**Computed gap between filled and empty levels and maximum atomic spin moment of selected gallium vacancies**

For 8 gallium vacancies, we calculated the gap between filled and empty levels and maximum atomic spin moment with LDA, using GPAW, and collect the results in the following table. All structures were taken from an earlier relaxation with PBEsol.

```
crystal    crystal structure                                                                 defect  gap between filled and empty levels (eV)  max. spin moment of an atom (μB)
BaCaGa4O8               Imm2                                           Ga vacancy, cell of 27 atoms                                      0.17                             0.380
AlGaO3                    Cm                             Ga vacancy (6-fold site), cell of 29 atoms                                      0.00                             0.292
Ga5InN6                   R3                             Ga vacancy (site 2 of 3), cell of 23 atoms                                      0.15                             0.273
GaAl3N4                 C222  Ga vacancy, −2.4% biaxial strain in the (110) plane, cell of 31 atoms                                      0.25                             0.239
AlGa5N6                 P31m                             Ga vacancy (site 1 of 2), cell of 35 atoms                                      0.00                             0.234
GaAlN2                    Cm                             Ga vacancy (site 2 of 3), cell of 35 atoms                                      0.14                             0.225
GaN              zinc blende                                           Ga vacancy, cell of 31 atoms                                      0.19                             0.225
AlGa4Sb5                 R3m                             Ga vacancy (site 3 of 4), cell of 29 atoms                                      0.00                             0.081
```

Knowing the gap between filled and empty levels of a crystal in this set tells one little about its maximum atomic spin moment. For the 5 crystals that contain aluminium, the mean gap between filled and empty levels comes to 0.08 eV. The other crystals give a mean of 0.17 eV.